**Longitudinal speed of sound, density, mean nearest-neighbour distance and band gap of crystals of four elements**

The table below lists the longitudinal speed of sound, density, mean nearest-neighbour distance and band gap of 7 crystals of four elements, all calculated with PBEsol in the unnamed plane-wave code.

| crystal | structure | longitudinal speed of sound (km/s) | density (g/cm³) | mean nearest-neighbour distance (Å) | band gap (eV) |
|---|---|---|---|---|---|
| SiGeN2O | P2_1 | 7.21 | 3.7 | 1.6980 | 3.770 |
| RbSr2AsBr2 | P-6m2 | 3.29 | 4.0 | 3.2100 | 0.510 |
| GaIn2AsP2 | Cc | 4.81 | 5.0 | 2.4392 | 0.494 |
| In2AgBiSe2 | I-4m2 | 3.15 | 6.4 | 2.6749 | 0.000 |
| Sr2HfNbO6 | P4/mmm | 6.67 | 6.7 | 2.1859 | 0.000 |
| Lu4Zn2CuIr | R-3m | 3.64 | 11.8 | 2.8978 | 0.000 |
| TaVMoP3 | P-6 | 6.91 | 8.2 | 2.4152 | 0.000 |

The table spans longitudinal speed of sound values from 3.15 km/s for In2AgBiSe2 up to 7.21 km/s for SiGeN2O. There is a general tendency for the mean nearest-neighbour distance to be smaller in crystals whose longitudinal speed of sound is higher. Counterexample: RbSr2AsBr2, longitudinal speed of sound 3.29 km/s, mean nearest-neighbour distance 3.2100 Å, against In2AgBiSe2, longitudinal speed of sound 3.15 km/s, mean nearest-neighbour distance 2.6749 Å. The longitudinal speed of sound is higher for RbSr2AsBr2, the mean nearest-neighbour distance larger. Keep in mind that a calculation like this cannot show whether each crystal can be made. Some are known only on paper.